For 6 crystals of the ReO3 type, the mean nearest-neighbour distance and density given here were computed at the PET-MAD-S 1.6 level using UPET. The mean atomic mass requires no calculation beyond the chemical formula of each crystal.

\begin{tabular}{lrrr}
\hline
crystal & mean nearest-neighbour distance (Å) & mean atomic mass (u) & density (g/cm³) \\
\hline
YCl3 & 2.64 & 48.81 & 2.2 \\
WO3 & 1.90 & 57.96 & 7.0 \\
BiF3 & 2.27 & 66.49 & 4.7 \\
WS3 & 2.33 & 70.00 & 4.6 \\
BiCl3 & 2.70 & 78.83 & 3.3 \\
WSe3 & 2.44 & 105.19 & 6.0 \\
\hline
\end{tabular}

The densities range from 2.2 g/cm³ for YCl3 to 7.0 g/cm³ for WO3. Taken as a whole, the entries with a larger mean nearest-neighbour distance show a lower density in most cases. BiCl3 and YCl3 run counter to this tendency. BiCl3 has the larger mean nearest-neighbour distance of the two, 2.70 Å against 2.64 Å, but a higher density, 3.3 g/cm³ against 2.2 g/cm³. In the sequence WO3 7.0 g/cm³, WS3 4.6 g/cm³, WSe3 6.0 g/cm³, where a single element descends its group, the density is not monotonic.